Films that contain hafnium: work function and density of states near the Fermi level

For 9 films that contain hafnium, the table gives the work function and density of states near the Fermi level as obtained from r2SCAN calculations carried out with GPAW.

| crystal | crystal structure | film | work function (eV) | DOS within 0.2 eV of the Fermi level (states/eV per atom) |
|---|---|---|---|---|
| HfTa2C3(001) | I4/mmm | 13.5 Å | 3.6 | 0.3 |
| HfWO4(010) | Cmmm | 6.9 Å | 3.2 | 0.4 |
| HfTa2Si6(001) | C222 | 19.9 Å | 4.1 | 0.4 |
| HfWC(11-20) | P3m1 | 4.6 Å | 3.5 | 0.5 |
| HfTiSiGe(010) | P2_1/m | 7.4 Å | 3.8 | 0.6 |
| Hf2Al3(100) | Fdd2 | 7.1 Å | 4.0 | 0.7 |
| Hf3Si2(100) | P4/mbm | 14.0 Å | 3.9 | 0.7 |
| HfBe2(11-20) | P6/mmm | 9.4 Å | 4.3 | 0.9 |
| HfCoNiSi2(010) | C2/m | 7.4 Å | 4.7 | 0.9 |

Crystals with a higher density of states near the Fermi level tend to have a larger work function as well, although the trend is not without exceptions. HfTiSiGe(010) and HfTa2Si6(001) show that the rule can fail. The density of states near the Fermi level is higher for HfTiSiGe(010) (0.6 states/eV per atom) than for HfTa2Si6(001) (0.4 states/eV per atom), whereas the work function is smaller for HfTiSiGe(010) (3.8 eV) than for HfTa2Si6(001) (4.1 eV).